This table gives calculated density, effective hole mass, volume per atom and formation energy of 12 crystals that contain chlorine. The calculations were done with PBE in Quantum ESPRESSO 7.5.

```
crystal	structure	density (g/cm³)	hole mass (mₑ)	volume per atom (Å³)	formation energy (eV/atom)
Cs2Sn2Br3Cl3	Amm2	3.7	0.17	38.23	-1.4171
KPb2PCl2	P-6m2	5.1	0.62	29.88	-0.9385
LaTeCl	Pnma	5.8	0.63	28.77	-1.9909
CuAgCl2	R3m	4.3	0.82	23.14	-0.4218
Cs2HfI3Cl3	R3m	4.0	0.89	43.07	-1.7350
Rb2ZrWCl6	P-3m1	4.0	1.07	27.48	-1.3397
Cs2PtI3Cl3	R3m	4.4	1.27	40.08	-1.1234
BaSrCl2F2	Imma	4.1	1.53	22.42	-3.2678
MgZnCl4	Cmmm	2.9	1.58	22.22	-1.4578
Cs2TeCl6	Fm-3m	3.2	2.69	35.40	-1.3610
Cs4TaBiCl12	P-3m1	3.3	3.15	37.66	-1.6720
K3Mo2Cl9	P6_3/mmc	2.7	3.49	27.95	-1.4147
```

Crystals with larger effective hole masses mostly have lower densities. The trend does not always hold. Cs2PtI3Cl3 has a larger effective hole mass than Cs2Sn2Br3Cl3 (1.27 mₑ against 0.17 mₑ), yet its density is higher: 4.4 g/cm³ compared with 3.7 g/cm³. The density ranges from 2.7 g/cm³ for K3Mo2Cl9 to 5.8 g/cm³ for LaTeCl.